This table contains volume per atom, formation energy and density of 9 crystals that contain sulfur, computed at the PET-OMat-S+D3(BJ) level with UPET 0.3.1. The mean atomic mass is not a calculated result. It follows directly from the chemical formula.

```
crystal            mean atomic mass (u)  volume per atom (Å³)  formation energy (eV/atom)  density (g/cm³)
H2C9S2I2N2 (P-1)                     27                15.490                       0.124            2.876
W2Se3S (P2_1/m)                     106                19.439                      −0.654            9.064
Zr3SeS5 (R3)                         57                22.308                      −1.616            4.242
GaSBr (Pmmn)                         61                22.894                      −0.824            4.393
Zr2Se3S (Cm)                         75                23.817                      −1.426            5.245
GaIn3Se2S2 (R3m)                     80                26.485                      −0.551            4.986
Sb2S2IBr (Pmn2_1)                    86                27.498                      −0.596            5.178
Mg5PbTeSe4S (Cm)                     67                28.183                      −1.000            3.949
BiSbS2I2 (Pmc2_1)                   108                29.381                      −0.588            6.110
```

Across the table, the mean atomic mass shows no clear dependence on the formation energy. A mean formation energy of −0.353 eV/atom is found for the 3 crystals that contain iodine. For the others, the mean is −1.012 eV/atom.